We computed volume per atom and density with MACE-MPA-0 in MACE 0.3.16 for 6 crystals of space group P4/mmm that contain indium, and the table gives the results. The mean atomic mass in the table is not a calculated result: it follows directly from the chemical formula.

\begin{tabular}{lrrr}
\hline
crystal & volume per atom (Å³) & mean atomic mass (u) & density (g/cm³) \\
\hline
Mg6InCd & 22.42 & 46.63 & 3.45 \\
AlIn & 21.98 & 70.90 & 5.36 \\
In3Ni & 21.47 & 100.79 & 7.80 \\
InAuO & 17.87 & 109.26 & 10.15 \\
In2Pt8Te & 17.51 & 174.35 & 16.54 \\
InPt5As & 16.75 & 166.45 & 16.51 \\
\hline
\end{tabular}

The largest volume per atom in the table belongs to Mg6InCd (22.42 Å³), the smallest to InPt5As (16.75 Å³). For most of these crystals, a higher mean atomic mass goes along with a smaller volume per atom. Look at In2Pt8Te and InPt5As to see that the rule is not strict: In2Pt8Te has a higher mean atomic mass (174.35 u against 166.45 u), but a larger volume per atom (17.51 Å³ against 16.75 Å³).